Table of density, Fermi velocity, volume per atom and density of states near the Fermi level for crystals with the rock-salt structure that contain nitrogen

Calculated with WC in GPAW, the density, Fermi velocity, volume per atom and density of states near the Fermi level of 6 crystals with the rock-salt structure that contain nitrogen are set out below.

\begin{tabular}{lrrrr}
\hline
crystal & density (g/cm³) & mean Fermi velocity (×10⁵ m/s) & volume per atom (Å³) & DOS within 0.2 eV of the Fermi level (states/eV per atom) \\
\hline
TiN & 5.5 & 7.197 & 9.366 & 0.411 \\
MnN & 6.8 & 5.121 & 8.387 & 0.600 \\
ZrN & 7.4 & 10.414 & 11.764 & 0.324 \\
VN & 6.3 & 4.414 & 8.571 & 0.820 \\
SnN & 7.8 & 8.110 & 14.111 & 0.456 \\
HfN & 13.9 & 10.870 & 11.482 & 0.305 \\
\hline
\end{tabular}

The Fermi velocity ranges from 4.414 ×10⁵ m/s for VN to 10.870 ×10⁵ m/s for HfN. Where the Fermi velocity is higher, the density of states near the Fermi level is generally lower. SnN is an exception: its Fermi velocity is higher than that of TiN (8.110 ×10⁵ m/s against 7.197 ×10⁵ m/s), yet its density of states near the Fermi level is higher (0.456 states/eV per atom against 0.411 states/eV per atom). The series TiN 7.197 ×10⁵ m/s, ZrN 10.414 ×10⁵ m/s, HfN 10.870 ×10⁵ m/s, in which one element moves down its group, shows a Fermi velocity that rises at every step.